This section reports surface energy and mean nearest-neighbour distance of 10 films that contain copper, computed with PET-OMat-S in UPET.

| crystal | crystal structure | film | surface energy (J/m²) | mean nearest-neighbour distance (Å) |
|---|---|---|---|---|
| CuAuSnBi(11-20) | P3m1 | 8.9 Å | 0.531 | 2.6848 |
| TiCu(101) | P4/nmm | 8.3 Å | 2.138 | 2.5719 |
| V3Cu2(001) | I4/mmm | 6.9 Å | 1.935 | 2.5632 |
| Al4CuAu(110) | Cmme | 4.4 Å | 0.870 | 2.5541 |
| TiAl3CuPt(010) | Amm2 | 3.7 Å | 1.565 | 2.5335 |
| CoNiCu(010) | Imm2 | 7.0 Å | 2.172 | 2.4477 |
| Al2NiCu(010) | Cm | 5.8 Å | 1.702 | 2.4307 |
| Ni3Cu(111) | Cu3Au type | 4.0 Å | 1.893 | 2.4231 |
| Co2Ni3Cu2(11-20) | R3m | 5.0 Å | 2.225 | 2.4009 |
| CoCuAs4(110) | P-1 | 8.7 Å | 0.365 | 2.3350 |

No clear dependence of the surface energy on the mean nearest-neighbour distance can be read from the table. A mean surface energy of 1.998 J/m² is found for the 4 crystals that contain nickel, and one of 1.234 J/m² for the rest. With almost equal mean nearest-neighbour distances, 2.5632 Å for V3Cu2(001) and 2.5541 Å for Al4CuAu(110), the two crystals differ clearly in surface energy, at 1.935 J/m² and 0.870 J/m².